The following table covers 8 point defects in crystals that contain tellurium. It shows their calculated maximum shift of a host atom, defect formation energy and outward shift of the neighbours, obtained with PET-OMat-S in UPET 0.3.1.

| crystal | crystal structure | defect | max. shift of a host atom (Å) | defect formation energy (eV) | mean outward shift of neighbours (Å) |
|---|---|---|---|---|---|
| MnZn4Te5 | Cm | Mn-on-Te antisite (site 3 of 5), cell of 30 atoms | 2.140 | 4.1 | −0.1 |
| ZrMoTe8 | P422 | Te-on-Mo antisite, cell of 40 atoms | 0.257 | 2.1 | 0.2 |
| BiSbTe3 | – | Bi-on-Sb antisite, sheet, cell of 20 atoms | 0.086 | −0.2 | 0.1 |
| HgCdTe2 | Cm | Hg vacancy (site 2 of 3), cell of 35 atoms | 0.267 | 1.4 | −0.3 |
| MgCd3Te4 | P3m1 | Cd-on-Mg antisite, cell of 32 atoms | 0.054 | 0.8 | 0.0 |
| Ag3BiTe4 | C2/m | Te vacancy (next to 4 Ag and 2 Bi), cell of 23 atoms | 0.209 | 0.8 | 0.1 |
| AlCuTe2 | R-3m | Cu-on-Al antisite, cell of 28 atoms | 0.093 | 0.7 | 0.0 |
| Mg2Zn2HgTe5 | R3m | Te vacancy (site 4 of 5), cell of 29 atoms | 1.209 | 2.8 | 0.0 |

For most crystals here, the defect formation energy and the maximum shift of a host atom change in the same direction. A higher defect formation energy usually comes with a larger maximum shift of a host atom. The Cd-on-Mg antisite in MgCd3Te4 and the Cu-on-Al antisite in AlCuTe2 go against this tendency. The Cd-on-Mg antisite in MgCd3Te4 has the higher defect formation energy of the two (0.8 eV and 0.7 eV), but its maximum shift of a host atom of 0.054 Å is smaller than that of the Cu-on-Al antisite in AlCuTe2, which is 0.093 Å. The defects are neutral. Their energies are for atoms exchanged with the pure elements.